Using tblite 0.8.0 with GFN1-xTB, I calculated the lattice parameter b, lattice parameter a and density of 8 crystals of space group I2_12_12_1, and these are the values. I list the mean atomic mass for reference. It comes from the formula, not from the calculations.

```
crystal     b (Å)   a (Å)  density (g/cm³)  mean atomic mass (u)
Al4AsP3      5.56  5.5598             2.67                 34.47
SiC          4.62  4.3420             2.88                 20.05
ScAlGa2P4    5.59  5.6522             3.24                 41.91
AlGa3As2P2   5.67  5.6661             4.09                 55.99
SiGe2Sn      5.90  5.8884             4.77                 73.01
In4AsP3      5.99  5.9982             4.83                 78.39
In4As3P      6.04  6.0496             5.37                 89.38
GeSn         6.09  6.1150             5.64                 95.67
```

The order by lattice parameter a and the order by lattice parameter b are identical, without exception. At the top of the range in lattice parameter a is GeSn with 6.1150 Å, at the bottom SiC with 4.3420 Å.